## Computed mean nearest-neighbour distance and surface energy for films with (001) faces

Here are the mean nearest-neighbour distance and surface energy of 9 films with (001) faces. None of these values is taken from experiment: each comes from my own MACE-MPA-0 calculation in MACE.

| crystal | crystal structure | film | mean nearest-neighbour distance (Å) | surface energy (J/m²) |
|---|---|---|---|---|
| FeNi(001) | C2/m | 8.5 Å | 2.45 | 2.725 |
| Ni5Pd(001) | P2/m | 12.2 Å | 2.49 | 2.402 |
| Ti2C(001) | Fd-3m | 8.5 Å | 2.08 | 2.150 |
| ZrTa2Si6(001) | C222 | 6.7 Å | 2.61 | 1.982 |
| CoP(001) | Pnma | 13.7 Å | 2.19 | 1.634 |
| NiGe(001) | Pnma | 8.6 Å | 2.37 | 1.238 |
| NbGaO4(001) | P2/c | 9.9 Å | 1.92 | 0.953 |
| CaMgO4(001) | P2_1/c | 5.2 Å | 1.74 | 0.677 |
| NaSbO2(001) | C2/c | 4.4 Å | 2.04 | 0.314 |

I find the largest mean nearest-neighbour distance for ZrTa2Si6(001) (2.61 Å) and the smallest for CaMgO4(001) (1.74 Å). In most cases, the crystal with the larger mean nearest-neighbour distance also has the higher surface energy. I note an exception in ZrTa2Si6(001) and FeNi(001): ZrTa2Si6(001) has the larger mean nearest-neighbour distance (2.61 Å, against 2.45 Å for FeNi(001)), while its surface energy of 1.982 J/m² is lower than the 2.725 J/m² of FeNi(001). The same happens for NiGe(001) and Ti2C(001). Of the two, NiGe(001) has the larger mean nearest-neighbour distance (2.37 Å, compared with 2.08 Å for Ti2C(001)), and still its surface energy, 1.238 J/m², is lower than the 2.150 J/m² I get for Ti2C(001).